Crystals that contain germanium: minimum direct gap, effective hole mass and effective electron mass

In the table, 13 crystals that contain germanium are given with their minimum direct gap, effective hole mass and effective electron mass, which were obtained from GFN1-xTB calculations in tblite 0.8.0.

```
crystal	structure	minimum direct gap (eV)	hole mass (mₑ)	electron mass (mₑ)
Si7Ge3	R3m	0.89	0.21	0.371
Si9Ge5	R3m	0.70	0.22	0.334
Si3Ge	P3m1	0.73	0.32	0.303
GeC	zinc blende	3.02	0.43	0.355
GeC7	P-43m	4.48	0.47	0.569
GeSnC14	P-42m	3.37	0.52	0.474
Si6GeC7	I-4m2	2.15	0.70	0.428
Si4GeC5	Cm	2.57	0.70	0.415
GeC5	P3m1	1.69	0.79	0.902
GeSnC14	Imm2	1.23	0.90	0.742
Si2GeC3	P6_3mc	3.35	1.05	0.622
Si4GePbN8	I-4	2.44	1.93	0.851
Si4GePbN8	R3m	2.06	2.94	0.520
```

For Si4GePbN8 (R3m), an effective hole mass of 2.94 mₑ is calculated, which is the largest in the table. The smallest effective hole mass is that of Si7Ge3, 0.21 mₑ. When the crystals are compared by effective hole mass, those with the larger values are mostly found to have a larger effective electron mass too. This does not hold for every pair. Si4GePbN8 (R3m) has a larger effective hole mass than GeC5 (2.94 mₑ against 0.79 mₑ), but a smaller effective electron mass (0.520 mₑ against 0.902 mₑ). The tendency is also broken by Si6GeC7 and GeC7. With 0.70 mₑ, the effective hole mass of Si6GeC7 is larger than the 0.47 mₑ of GeC7, whereas its effective electron mass of 0.428 mₑ is smaller than the 0.569 mₑ of GeC7.